So we have 8 crystals that contain magnesium. For each, the table shows the band gap and mean nearest-neighbour distance, calculated with r2SCAN. The code was GPAW 26.7.0.

| crystal | structure | band gap (eV) | mean nearest-neighbour distance (Å) |
|---|---|---|---|
| MgCu2S2 | I4/mmm | 0.384 | 2.5124 |
| Mg3Zn3P4 | P-43m | 1.193 | 2.4940 |
| Mg3ZnS4 | Pm-3m | 0.595 | 2.5852 |
| SrMg2Pb | P4/mmm | 0.000 | 3.3089 |
| Mg2Hg2Te3S | Pmm2 | 0.846 | 2.6575 |
| Mg3ZnSe2S2 | P3m1 | 2.658 | 2.4582 |
| LiMgGa2 | P2/m | 0.000 | 2.7863 |
| CsMgF3 | cubic perovskite | 7.975 | 2.2739 |

Now compare the band gap with the mean nearest-neighbour distance. A larger band gap mostly comes with a smaller mean nearest-neighbour distance. The trend isn't perfect. Compare Mg2Hg2Te3S with MgCu2S2. Band gap: 0.846 eV and 0.384 eV. Mean nearest-neighbour distance: 2.6575 Å and 2.5124 Å. So Mg2Hg2Te3S has the larger band gap, but its mean nearest-neighbour distance is larger.